Using VASP with AM05, I obtained band gap and effective electron mass for 14 crystals that contain zirconium. These are listed in the table. All structures used here had first been relaxed with PBEsol. I derived the mean atomic mass from each formula. It is not a calculated result.

| crystal | band gap (eV) | mean atomic mass (u) | electron mass (mₑ) |
|---|---|---|---|
| Ba2ZrHfO6 (P4/mmm) | 3.29 | 64.0 | 0.50 |
| SrZrO3 (P6_3/mmc) | 3.37 | 45.4 | 0.65 |
| ZrHf2Si2GeN8 (C2) | 1.69 | 49.2 | 0.63 |
| LiZr2BiO6 (R3) | 3.15 | 49.4 | 0.72 |
| Sr2ZrSnO6 (P4/m) | 3.39 | 48.1 | 0.44 |
| ZrTi2Pb3O9 (Cmmm) | 2.03 | 63.5 | 0.68 |
| ZrTiPb2O6 (P4mm) | 1.70 | 64.9 | 0.84 |
| ZrSi4C5 (I-4) | 1.78 | 26.4 | 0.96 |
| ZrO2 (P2_1/c) | 3.61 | 41.1 | 1.41 |
| ZrHfSiN4 (I2_12_12_1) | 1.36 | 50.5 | 0.53 |
| BaSrZr2O6 (Amm2) | 3.25 | 50.3 | 0.53 |
| Sr3Zr2TiO9 (Cmmm) | 2.51 | 42.5 | 0.65 |
| ZrHfSiSnO8 (Pmmm) | 1.70 | 45.4 | 0.49 |
| Sr2ZrHfO6 (P4/mmm) | 3.43 | 54.1 | 0.49 |

I see no clear relation between the mean atomic mass and the band gap in this table. The 4 crystals that contain silicon have a mean band gap of 1.63 eV. The others have a mean of 2.97 eV. Of all the crystals, ZrO2 has the largest band gap, at 3.61 eV, and ZrHfSiN4 has the smallest, at 1.36 eV. The mean atomic mass hardly separates ZrHf2Si2GeN8 from LiZr2BiO6 (49.2 u against 49.4 u). The band gap, however, does: 1.69 eV for ZrHf2Si2GeN8, 3.15 eV for LiZr2BiO6.